Calculated elastic constant C11, Debye temperature and elastic constant C13 of crystals that contain germanium

Calculations with PBEsol in the unnamed code give the elastic constant C11, Debye temperature and elastic constant C13 of the 16 crystals that contain germanium listed in the table below.

| crystal | structure | C11 (GPa) | elastic Debye temperature (K) | C13 (GPa) |
|---|---|---|---|---|
| MnPtGe | P6_3/mmc | 248.79 | 243.7 | 86.5 |
| NaZnGe | P4/nmm | 61.91 | 258.9 | 29.6 |
| LaCuAuGe2 | I-4m2 | 174.21 | 262.8 | 82.7 |
| Ge4TeSe3 | R3m | 107.11 | 265.0 | 29.6 |
| BaMgAgGe2 | I-4m2 | 105.81 | 295.8 | 38.0 |
| Ni2Ir2SiGe | P4mm | 298.29 | 307.1 | 204.7 |
| Ta2NbGe3 | P-3m1 | 252.34 | 324.1 | 141.9 |
| Hf2CoCuGe2 | R3m | 262.30 | 364.2 | 93.2 |
| SiGe5 | P-3m1 | 150.38 | 384.0 | 29.5 |
| Ni5GeAs | P4/mmm | 277.40 | 401.9 | 179.1 |
| Ti3Ta3SiGe2 | P-62m | 300.78 | 402.3 | 140.4 |
| WMoSiGe | P3m1 | 285.75 | 436.8 | 187.7 |
| ZnGeN2 | R3m | 289.75 | 535.6 | 84.3 |
| ZrHfSiGeO8 | I-4 | 422.57 | 584.0 | 147.0 |
| HfGe5N8 | R-3m | 433.63 | 648.0 | 103.8 |
| Ge5SnN8 | R-3m | 447.78 | 712.7 | 87.4 |

On the whole, the Debye temperature is higher where the elastic constant C11 is higher. This is a tendency, not a strict law. Compare MnPtGe with BaMgAgGe2. The elastic constant C11 is 248.79 GPa for MnPtGe and 105.81 GPa for BaMgAgGe2, so that of MnPtGe is higher. Even so, the Debye temperature of MnPtGe, 243.7 K, is lower than that of BaMgAgGe2, 295.8 K.

These calculations do not tell us whether every crystal listed can be made. Some of them have so far existed only on paper.